The table below lists the density of states near the Fermi level, surface energy and mean nearest-neighbour distance of 15 films with (100) faces, all calculated with PBEsol in VASP.

| crystal | crystal structure | film | DOS within 0.2 eV of the Fermi level (states/eV per atom) | surface energy (J/m²) | mean nearest-neighbour distance (Å) |
|---|---|---|---|---|---|
| Ti2N(100) | rutile | 7.4 Å | 1.18 | 3.03 | 2.0262 |
| V3B2(100) | P4/mbm | 11.4 Å | 0.62 | 4.32 | 2.0356 |
| NiAs2(100) | Pnnm | 4.7 Å | 0.64 | 1.58 | 2.2427 |
| TiCoSi(100) | Pnma | 12.1 Å | 0.92 | 2.95 | 2.3274 |
| Ni2SiGe(100) | P2_1 | 13.8 Å | 0.41 | 0.76 | 2.3390 |
| FeCo2Ni(100) | I-4m2 | 3.5 Å | 1.32 | 2.80 | 2.3527 |
| PdSi(100) | Pnma | 5.6 Å | 0.44 | 1.78 | 2.3948 |
| VNiPt(100) | Imm2 | 4.0 Å | 1.50 | 2.74 | 2.4193 |
| W2MoSi6(100) | C2/m | 3.9 Å | 0.85 | 2.51 | 2.4392 |
| SmRuSi(100) | P4/nmm | 4.2 Å | 3.76 | 1.54 | 2.4968 |
| PtRu(100) | Pmn2_1 | 5.4 Å | 1.55 | 2.86 | 2.5360 |
| CaSi(100) | Cmcm | 9.0 Å | 0.55 | 1.11 | 2.7151 |
| TiCd(100) | P4/nmm | 10.0 Å | 0.99 | 1.54 | 2.7617 |
| CdAg3(100) | Pnnm | 7.5 Å | 0.37 | 0.98 | 2.8424 |
| Ag3Sb(100) | Pmmn | 7.2 Å | 0.37 | 0.66 | 2.8822 |

Of the crystals listed, Ag3Sb(100) has the largest mean nearest-neighbour distance, 2.8822 Å, and Ti2N(100) the smallest, 2.0262 Å. If the crystals are compared in pairs, the one with the larger mean nearest-neighbour distance mostly has the lower surface energy. PtRu(100) and Ni2SiGe(100) show that the rule can fail. The mean nearest-neighbour distance is larger for PtRu(100) (2.5360 Å) than for Ni2SiGe(100) (2.3390 Å), whereas the surface energy is higher for PtRu(100) (2.86 J/m²) than for Ni2SiGe(100) (0.76 J/m²). Although the mean nearest-neighbour distance is almost equal for TiCoSi(100) (2.3274 Å) and Ni2SiGe(100) (2.3390 Å), the surface energy differs markedly, 2.95 J/m² against 0.76 J/m².